Below are 10 crystals that contain boron, each with its mean nearest-neighbour distance and density as calculated with PBE+D3(BJ) in VASP.

```json
[
  {"crystal": "ScB7N8", "structure": "Pmm2", "mean nearest-neighbour distance (Å)": 1.4964, "density (g/cm³)": 2.494},
  {"crystal": "InB3P2N2", "structure": "P2_1/m", "mean nearest-neighbour distance (Å)": 1.7249, "density (g/cm³)": 3.657},
  {"crystal": "AlB3N4", "structure": "P-4m2", "mean nearest-neighbour distance (Å)": 1.6230, "density (g/cm³)": 3.475},
  {"crystal": "AlB7PN7", "structure": "Imm2", "mean nearest-neighbour distance (Å)": 1.5134, "density (g/cm³)": 2.348},
  {"crystal": "ScB7N8", "structure": "Amm2", "mean nearest-neighbour distance (Å)": 1.4791, "density (g/cm³)": 2.518},
  {"crystal": "ScB5N6", "structure": "P-62m", "mean nearest-neighbour distance (Å)": 1.5081, "density (g/cm³)": 2.697},
  {"crystal": "InBN2", "structure": "R3", "mean nearest-neighbour distance (Å)": 1.6346, "density (g/cm³)": 5.137},
  {"crystal": "AlB3Sb4", "structure": "Imm2", "mean nearest-neighbour distance (Å)": 2.2264, "density (g/cm³)": 4.969},
  {"crystal": "Al3B5Sb8", "structure": "Pm", "mean nearest-neighbour distance (Å)": 2.3238, "density (g/cm³)": 5.525},
  {"crystal": "Al3B4AsN8", "structure": "Pmm2", "mean nearest-neighbour distance (Å)": 1.5882, "density (g/cm³)": 3.013}
]
```

Where the mean nearest-neighbour distance is larger, the density is mostly higher too. AlB7PN7 departs from this tendency: its mean nearest-neighbour distance is larger than that of ScB7N8 (Amm2) (1.5134 Å against 1.4791 Å), yet its density is lower (2.348 g/cm³ against 2.518 g/cm³). The density ranges from 2.348 g/cm³ for AlB7PN7 to 5.525 g/cm³ for Al3B5Sb8. The mean nearest-neighbour distance hardly separates AlB3N4 (1.6230 Å) from InBN2 (1.6346 Å), while the density does: 3.475 g/cm³ against 5.137 g/cm³.